Results for crystals of space group Cmmm that contain tungsten: density of states near the Fermi level and Fermi velocity

I have now computed density of states near the Fermi level and Fermi velocity for 8 crystals of space group Cmmm that contain tungsten with r2SCAN, running VASP, and the results are collected in the following table. The mean atomic mass in the table is not a calculated result. It follows directly from the formula of each crystal.

```
crystal  DOS within 0.2 eV of the Fermi level (states/eV per atom)  mean Fermi velocity (×10⁵ m/s)  mean atomic mass (u)
WMo3                                                         0.541                             7.6                   118
NbW3                                                         0.370                             7.6                   161
NbW                                                          0.651                             7.2                   138
W2SiGe                                                       0.621                             6.9                   117
TaW                                                          0.732                             6.5                   182
VW3                                                          0.460                             6.1                   151
HfW                                                          1.124                             5.2                   181
VW                                                           0.884                             5.0                   117
```

In the series VW 5.0 ×10⁵ m/s, NbW 7.2 ×10⁵ m/s, TaW 6.5 ×10⁵ m/s, only one element changes, moving down a group, but the Fermi velocity does not change in one direction throughout. Broadly, a crystal with a higher density of states near the Fermi level has a lower Fermi velocity in these results. The trend does not hold for NbW and VW3. Although the density of states near the Fermi level of NbW is higher (0.651 states/eV per atom compared with 0.460 states/eV per atom), its Fermi velocity of 7.2 ×10⁵ m/s is higher than the 6.1 ×10⁵ m/s of VW3.